### Results for crystals of four elements, band gap, Young's modulus and effective electron mass

The table below lists band gap, Young's modulus and effective electron mass for 7 crystals of four elements, all calculated with r2SCAN in the unnamed code.

```
crystal              band gap (eV)  Young's modulus (GPa)  electron mass (mₑ)
Ti4NiPt3Ge4 (P-43m)            0.8                  190.4                 1.3
ZnCdHgSe3 (P3m1)               0.4                   47.3                 0.1
LiAlCo4Se8 (F-43m)             0.7                  106.4                 0.3
Si3GeSn2N8 (Pm)                2.5                  188.2                 0.3
Li2NbSbO6 (R-3)                3.4                  264.4                 0.8
Ga2In2SbP3 (Cmm2)              0.4                   95.3                 0.1
Ba2Hf2S3O3 (Fmmm)              1.2                  174.1                 0.3
```

By and large, the Young's modulus is higher for crystals whose effective electron mass is larger. An exception shows up with Ti4NiPt3Ge4, whose effective electron mass of 1.3 mₑ is larger than that of Li2NbSbO6 (0.8 mₑ). Its Young's modulus, 190.4 GPa, is nonetheless lower than the 264.4 GPa of Li2NbSbO6. Of all entries, Li2NbSbO6 shows the highest Young's modulus, 264.4 GPa, and ZnCdHgSe3 the lowest, 47.3 GPa. Keep in mind that some of these crystals exist only on paper, and calculations of this kind cannot tell whether each one can be made.